### Screening results: defect formation energy and maximum shift of a host atom for point defects in crystals that contain cobalt

We ran MACE-MPA-0 calculations in MACE 0.3.16 for 7 point defects in crystals that contain cobalt. The table gives the resulting defect formation energy and maximum shift of a host atom for each of them.

```
crystal,crystal structure,defect,defect formation energy (eV),max. shift of a host atom (Å)
Al4CoCu2Ir,Cmm2,"Al vacancy (site 2 of 3), cell of 31 atoms",2.557,0.100
CoPd3,Cu3Au type,"Co-on-Pd antisite, cell of 32 atoms",0.135,0.052
VAlFeCo,F-43m,"Co-on-Fe antisite, cell of 32 atoms",-0.131,0.029
CoNi2RuSi8,P4/mmm,"Si interstitial, cell of 25 atoms",2.377,0.393
NbCo3,Cu3Au type,"Co-on-Nb antisite, cell of 32 atoms",0.773,0.062
Fe2Co3,I4/mmm,"Co vacancy (8-fold site), cell of 24 atoms",1.622,0.094
Al6CoNiRu4,Cmmm,"Co-on-Al antisite (14-fold site), cell of 36 atoms",2.205,0.048
```

- The maximum shift of a host atom spans from 0.029 Å for the Co-on-Fe antisite in VAlFeCo up to 0.393 Å for the Si interstitial in CoNi2RuSi8.
- The maximum shift of a host atom and the defect formation energy follow each other fairly well. A larger maximum shift of a host atom usually means a higher defect formation energy.
- Compare the Co-on-Nb antisite in NbCo3 with the Co-on-Al antisite in Al6CoNiRu4: the maximum shift of a host atom is larger for the Co-on-Nb antisite in NbCo3 (0.062 Å against 0.048 Å), while the defect formation energy is lower (0.773 eV against 2.205 eV).

All defects here are neutral. Their energies are for atoms exchanged with the pure elements.